Calculated ionisation energy, electron affinity and band gap for films with (100) faces

The following values of ionisation energy, electron affinity and band gap were obtained by calculation for 15 films with (100) faces. All calculations used PBE+D3(BJ) as implemented in SIESTA 5.4.2. The structures used were those relaxed previously with PBE, a separate method.

```
crystal         crystal structure    film  ionisation energy (eV)  electron affinity (eV)  band gap (eV)
SiGeO4(100)                  P2_1   4.4 Å                   8.220                     4.0            4.2
GeO2(100)                  rutile  11.2 Å                   8.051                     6.5            1.6
CdSO4(100)                 Pmn2_1  16.4 Å                   7.328                     4.6            2.7
ZnCd2Se3(100)               I-4m2   6.4 Å                   5.647                     4.0            1.7
MgZnO2(100)                Pmn2_1   9.9 Å                   5.645                     3.5            2.2
Al3Ga2As5(100)              I-4m2   4.1 Å                   5.403                     3.5            1.9
ZnCd2Te3(100)               I-4m2   4.6 Å                   5.352                     3.1            2.2
ZnSiN2(100)                Pna2_1   5.3 Å                   5.336                     3.0            2.3
InAlN2(100)                Pna2_1   5.8 Å                   5.258                     4.0            1.3
Ga2TeS2(100)               I4_1md   7.2 Å                   5.145                     3.1            2.0
B2Te5(100)                   I4/m  16.0 Å                   4.907                     4.3            0.6
Al2Ga3Sb5(100)              I-4m2   4.4 Å                   4.813                     3.7            1.1
GaIn2As2N(100)              I-4m2   4.0 Å                   4.536                     4.2            0.3
Rb2S3(100)                 Cmc2_1   3.8 Å                   4.022                     2.4            1.6
K4I2O(100)                 I4/mmm  10.7 Å                   2.718                     1.3            1.5
```

The data show that a larger band gap is usually found alongside a higher ionisation energy. One departure from this concerns GeO2(100) and ZnSiN2(100). Although the ionisation energy of GeO2(100) is higher, at 8.051 eV against 5.336 eV, its band gap is smaller, at 1.6 eV against 2.3 eV. Likewise, ZnCd2Se3(100) has the higher ionisation energy when compared with ZnCd2Te3(100), with 5.647 eV against 5.352 eV. Its band gap is nevertheless smaller: 1.7 eV for ZnCd2Se3(100) and 2.2 eV for ZnCd2Te3(100).